# Transverse speed of sound and formation energy of crystals that contain oxygen

The transverse speed of sound and formation energy shown for these 18 crystals that contain oxygen come from MACE-MPA-0 calculations run in MACE.

| crystal | structure | transverse speed of sound (km/s) | formation energy (eV/atom) |
|---|---|---|---|
| SnSiO4 | P2_12_12 | 4.5 | -2.132 |
| BPSO3 | P1 | 4.5 | -1.825 |
| LaMg2SbO6 | R-3 | 3.8 | -2.570 |
| Sc2AlRuO6 | R-3 | 3.7 | -2.738 |
| Sr2HfSnO6 | C2/m | 3.4 | -2.981 |
| SrCaMg2O8 | P-1 | 3.3 | -1.934 |
| CaNbAsO6 | P312 | 3.3 | -2.376 |
| MgZnO2 | P-6m2 | 3.3 | -2.147 |
| MgHfO3 | R-3 | 3.2 | -3.333 |
| HfO2 | Pca2_1 | 3.2 | -3.709 |
| Sc2TaNbO8 | C222 | 3.1 | -3.265 |
| Sc3BiO6 | R-3 | 3.1 | -3.048 |
| SrCaHf2O6 | Pmm2 | 2.9 | -3.480 |
| BaNb2PbO6 | P4/mmm | 2.8 | -2.495 |
| Cd2GeSn2O8 | C2/m | 2.5 | -1.524 |
| BaSr3Sb2O | I4mm | 2.3 | -1.627 |
| Y4TeSeO4 | Cmmm | 2.0 | -3.089 |
| CsBiO2 | R-3m | 2.0 | -1.351 |

At -1.351 eV/atom, the formation energy of CsBiO2 is the highest in the table. That of HfO2, at -3.709 eV/atom, is the lowest. In this table, the transverse speed of sound and the formation energy show no clear relation.